This table gives calculated values of the formation energy and lattice parameter c for 9 crystals of the WC type. The calculations were carried out with MACE-MPA-0 in MACE 0.3.16.

```
crystal,formation energy (eV/atom),c (Å)
ErY,0.00,5.62
TmSc,0.03,5.34
MgAl,0.04,4.85
FePd,0.00,4.35
WP,-0.33,3.24
MoP,-0.67,3.14
CrP,-0.45,2.89
MoC,-0.08,2.85
VN,-0.99,2.64
```

A higher formation energy usually goes together with a larger lattice parameter c in this table. A case that does not fit is that of MgAl and ErY. The formation energy is 0.04 eV/atom for MgAl and 0.00 eV/atom for ErY, and the lattice parameter c is 4.85 Å and 5.62 Å, so the crystal with the higher formation energy here has the smaller lattice parameter c. The highest formation energy in the table belongs to MgAl (0.04 eV/atom), while VN has the lowest (−0.99 eV/atom). Of the crystals listed, 3 contain phosphorus. Their mean formation energy is −0.48 eV/atom, while the mean for all others is −0.17 eV/atom.